# Values of maximum atomic spin moment and gap between filled and empty levels calculated for point defects in crystals that contain zirconium

Below are the maximum atomic spin moment and gap between filled and empty levels of 7 point defects in crystals that contain zirconium, obtained from LDA calculations in CP2K. The crystal structures had been relaxed beforehand with PBE.

```json
[
  {"crystal": "Zr2TiGeO8", "crystal structure": "Pmmm", "defect": "N-doped, cell of 36 atoms", "max. spin moment of an atom (μB)": 0.9, "gap between filled and empty levels (eV)": 0.726},
  {"crystal": "ZrO2", "crystal structure": "P4_2/nmc", "defect": "12.5% N", "max. spin moment of an atom (μB)": 0.8, "gap between filled and empty levels (eV)": 0.260},
  {"crystal": "ZrTiO4", "crystal structure": "I-4m2", "defect": "Zr vacancy, cell of 29 atoms", "max. spin moment of an atom (μB)": 1.2, "gap between filled and empty levels (eV)": 0.123},
  {"crystal": "ZrGeSn2O8", "crystal structure": "I-4", "defect": "Sn vacancy (4-fold site), cell of 23 atoms", "max. spin moment of an atom (μB)": 0.7, "gap between filled and empty levels (eV)": 0.115},
  {"crystal": "Zr3Ge3N8", "crystal structure": "R3", "defect": "N vacancy (next to 1 Ge and 2 Zr), cell of 27 atoms", "max. spin moment of an atom (μB)": 0.4, "gap between filled and empty levels (eV)": 0.022},
  {"crystal": "Zr3N4", "crystal structure": "Fd-3m", "defect": "Zr vacancy (6-fold site), cell of 27 atoms", "max. spin moment of an atom (μB)": 0.4, "gap between filled and empty levels (eV)": 0.000},
  {"crystal": "ZrZnF6", "crystal structure": "Fm-3m", "defect": "Zr vacancy, cell of 31 atoms", "max. spin moment of an atom (μB)": 0.5, "gap between filled and empty levels (eV)": 0.000}
]
```

Crystals with a larger gap between filled and empty levels tend to have a larger maximum atomic spin moment as well. The N vacancy in Zr3Ge3N8 is an exception: its gap between filled and empty levels is larger than that of the Zr vacancy in ZrZnF6 (0.022 eV against 0.000 eV), yet its maximum atomic spin moment is smaller (0.4 μB against 0.5 μB).